Crystals of the CdI2 type that contain carbon, volume per atom and density

I calculated the volume per atom and density of 8 crystals of the CdI2 type that contain carbon with PBE, using VASP 6.6.1, and collected the results in the table below.

```
crystal,volume per atom (Å³),density (g/cm³)
In2C,18.37,7.3
Ta2C,13.98,14.8
CsC2,13.89,6.3
W2C,12.67,16.6
Al2C,12.36,3.0
Si2C,10.78,3.5
MgC2,8.47,3.2
CO2,8.03,3.0
```

Crystals with a higher density mostly have a larger volume per atom as well. W2C has a higher density than In2C (16.6 g/cm³ against 7.3 g/cm³), yet its volume per atom is smaller (12.67 Å³ against 18.37 Å³). I compute density as the mean atomic mass over the volume per atom. For a mass in u and a volume in Å³, the factor 1.6605 converts the result to g/cm³.